### The formation energy and mean nearest-neighbour distance of crystals of space group R-3

The table below lists the formation energy and mean nearest-neighbour distance of 10 crystals of space group R-3, all calculated with MACE-MPA-0 in MACE.

| crystal | formation energy (eV/atom) | mean nearest-neighbour distance (Å) |
|---|---|---|
| Ga3InO6 | -1.89 | 1.98 |
| SnPbBi2O6 | -1.43 | 2.20 |
| KBiO3 | -1.35 | 2.26 |
| La2CuSnO6 | -2.44 | 2.14 |
| GaInS3 | -0.49 | 2.46 |
| CsAuC2N2 | -0.18 | 1.64 |
| LaZn2SbO6 | -2.13 | 2.06 |
| LiNbO3 | -2.63 | 1.97 |
| InTlB2O6 | -1.96 | 1.56 |
| La2ScGaO6 | -3.25 | 2.09 |

The formation energy spans from -3.25 eV/atom for La2ScGaO6 up to -0.18 eV/atom for CsAuC2N2. Here, mean nearest-neighbour distance and formation energy vary without any clear connection between them. The 3 crystals that contain lanthanum have a mean formation energy of -2.61 eV/atom, the others one of -1.42 eV/atom.

Whether all of these crystals can actually be made is not shown by calculations of this kind, and some of them exist only on paper.